In the table, calculated values of the mean nearest-neighbour distance and minimum optical phonon frequency are given for 16 crystals of space group Fd-3m. The calculations were performed with VASP 6.6.1 at the r2SCAN level.

```
crystal,mean nearest-neighbour distance (Å),min. optical phonon at Γ (cm⁻¹)
Al2Si2O7,1.7985,-206.2
V2Si2O7,1.8191,-25.3
Sc2Si2O7,1.8448,37.8
Co,2.4161,-45.8
TiS2,2.4273,31.2
HfS2,2.5427,52.5
ZrS2,2.5712,59.7
SnS2,2.5774,63.9
VW,2.6684,192.1
Ir,2.6831,-132.5
LiAl,2.7459,275.4
CdCu,2.7490,110.5
NbW,2.7928,171.4
TaW,2.7957,164.5
Nb,2.8624,125.3
MgCd,3.0166,94.5
```

The highest minimum optical phonon frequency in the table is found for LiAl (275.4 cm⁻¹), and the lowest for Al2Si2O7 (-206.2 cm⁻¹). Where the minimum optical phonon frequency is higher, the mean nearest-neighbour distance is mostly larger too. Not every pair fits. For VW the minimum optical phonon frequency is 192.1 cm⁻¹ and the mean nearest-neighbour distance is 2.6684 Å. For MgCd they are 94.5 cm⁻¹ and 3.0166 Å. The mean nearest-neighbour distance of VW is smaller, although its minimum optical phonon frequency is higher. For the tabulated phonon frequencies, a negative sign marks an imaginary value. A structure that shows one or more such values is not stable in its present form.